Summary of calculated mean nearest-neighbour distance, minimum optical phonon frequency and formation energy in crystals of space group Cm

For 10 crystals of space group Cm, the table gives the mean nearest-neighbour distance, minimum optical phonon frequency and formation energy. These are calculated values, obtained with PET-OMat-S+D3(BJ) in UPET.

```
crystal,mean nearest-neighbour distance (Å),min. optical phonon at Γ (cm⁻¹),formation energy (eV/atom)
AlGaIn4Sb6,2.73,26.15,-0.0315
Sb6Te8Se,2.99,39.77,-0.1395
AlGa4As5,2.46,64.69,-0.3138
Ga8Te2Se3S3,2.45,40.93,-0.5234
HfSn2Se5S,2.66,33.31,-0.6873
Sc2In2BN5,1.93,-350.83,-0.7186
AlInS3,2.40,49.30,-0.8657
W2MoSeS5,2.41,104.53,-0.9075
WMo4S10,2.40,70.29,-0.9991
YSc2Ga3N6,2.12,-149.84,-1.0342
```

The minimum optical phonon frequency is highest for W2MoSeS5, with 104.53 cm⁻¹, and lowest for Sc2In2BN5, with -350.83 cm⁻¹. Knowing the minimum optical phonon frequency of a crystal here tells you little about its formation energy. Crystals that contain sulfur, 5 in this table, average 59.67 cm⁻¹ in minimum optical phonon frequency, while the others average -74.01 cm⁻¹.

A word on reading the phonon table: frequencies are imaginary wherever a negative number is shown, and that tells us the structure is unstable in this form.